# Results for crystals that contain antimony: formation energy, net spin moment per atom and volume per atom

Calculations with PBE+D3(BJ) in VASP have given us the formation energy, net spin moment per atom and volume per atom of 6 crystals that contain antimony, which are set out in the table below.

```
crystal    structure  formation energy (eV/atom)  net moment per atom (μB)  volume per atom (Å³)
MnBiSbTe4        R3m                       −0.17                     0.714                 29.77
VSbO4          P-6m2                       −1.19                     0.081                 11.96
MoSbF          P-6m2                       −0.39                     0.337                 18.19
VSbSe4          P3m1                       −0.33                     0.181                 22.73
FeSbS4            Cm                       −0.25                     0.000                 19.01
VSbAs2I2       P-6m2                       −0.09                     0.159                 26.79
```

Among these crystals, MnBiSbTe4 has the largest volume per atom, at 29.77 Å³, while VSbO4 has the smallest, at 11.96 Å³. On the whole, crystals with a higher formation energy also tend to have a larger volume per atom, although the trend is not without exceptions. Against this trend, FeSbS4 combines a higher formation energy than VSbSe4 (−0.25 eV/atom versus −0.33 eV/atom) with a volume per atom that is smaller (19.01 Å³ versus 22.73 Å³).